# Crystals that contain tellurium: mean nearest-neighbour distance, longitudinal speed of sound, formation energy and Debye temperature

Calculated values of mean nearest-neighbour distance, longitudinal speed of sound, formation energy and Debye temperature are given for 11 crystals that contain tellurium. The calculations used LDA in SIESTA.

\begin{tabular}{lrrrr}
\hline
crystal & mean nearest-neighbour distance (Å) & longitudinal speed of sound (km/s) & formation energy (eV/atom) & elastic Debye temperature (K) \\
\hline
Sc2Te3 (R-3m) & 2.83 & 3.49 & -1.2360 & 223.7 \\
Zn2TeSe (R3m) & 2.48 & 4.09 & -0.3689 & 237.7 \\
Zn3CdTe4 (P-43m) & 2.62 & 3.74 & -0.2358 & 202.7 \\
Hg6TeS5 (P31m) & 2.55 & 3.23 & -0.3081 & 141.6 \\
Mg3CdTe3Se (Pmm2) & 2.68 & 3.78 & -0.7675 & 187.5 \\
InTe (I4/mcm) & 2.99 & 2.82 & -0.2642 & 172.0 \\
AlAgHg2Te4 (I-42m) & 2.68 & 3.30 & -0.1936 & 160.9 \\
Sb2Te3 (R-3m) & 3.04 & 3.70 & -0.1262 & 222.6 \\
Cd3TeS2 (P3m1) & 2.53 & 3.90 & -0.5348 & 183.8 \\
InCdBiTe (R3m) & 2.82 & 3.14 & -0.0827 & 158.1 \\
ZnCd3Te4 (P-43m) & 2.67 & 3.43 & -0.2239 & 171.4 \\
\hline
\end{tabular}

The highest longitudinal speed of sound belongs to Zn2TeSe and the lowest longitudinal speed of sound to InTe. The longitudinal speed of sound and the Debye temperature broadly move together: crystals with a higher longitudinal speed of sound generally have a higher Debye temperature. Compare Cd3TeS2 with Sc2Te3: the longitudinal speed of sound is 3.90 km/s against 3.49 km/s, so higher for Cd3TeS2, while the Debye temperature of Cd3TeS2 is lower, 183.8 K against 223.7 K. A further exception is Hg6TeS5 against InTe. Hg6TeS5 has the higher longitudinal speed of sound (3.23 km/s against 2.82 km/s), yet its Debye temperature, at 141.6 K, is lower than the 172.0 K of InTe. Some of these crystals exist only on paper, and calculations like these do not show which of them can be made.